Point defects in crystals that contain carbon: distance to the site's neighbours and change in volume per atom

The table lists the distance to the site's neighbours and change in volume per atom of 8 point defects in crystals that contain carbon. All values were calculated with PET-MAD-S 1.6 in UPET.

| crystal | crystal structure | defect | mean distance to neighbours (Å) | change in volume (%) |
|---|---|---|---|---|
| TaNbC2 | Pmma | W-doped, cell of 32 atoms | 2.19 | -0.7 |
| Hf4CN3 | Pm-3m | Ta-doped, cell of 32 atoms | 2.28 | -0.6 |
| Ge7C | P3m1 | 14.3% Ga | 2.43 | -0.6 |
| TiC | rock salt | N-doped, cell of 32 atoms | 2.17 | -0.5 |
| ZrTiC2 | R-3m | Hf-doped, cell of 28 atoms | 2.30 | -0.4 |
| Si4GeC3 | P-43m | 8.33% H | 2.17 | 0.3 |
| Ta3Nb2C5 | R-3m | 16.7% Hf | 2.29 | 1.1 |
| Si2GeC | P6_3mc | As-doped, cell of 32 atoms | 2.38 | 5.3 |

Knowing the change in volume per atom of a crystal here does not help predict its distance to the site's neighbours. 3 crystals in the table contain germanium. Their mean change in volume per atom is 1.7 %, against -0.2 % for the rest. As-doped Si2GeC has the largest change in volume per atom in the table, 5.3 %. W-doped TaNbC2 has the smallest change in volume per atom, -0.7 %.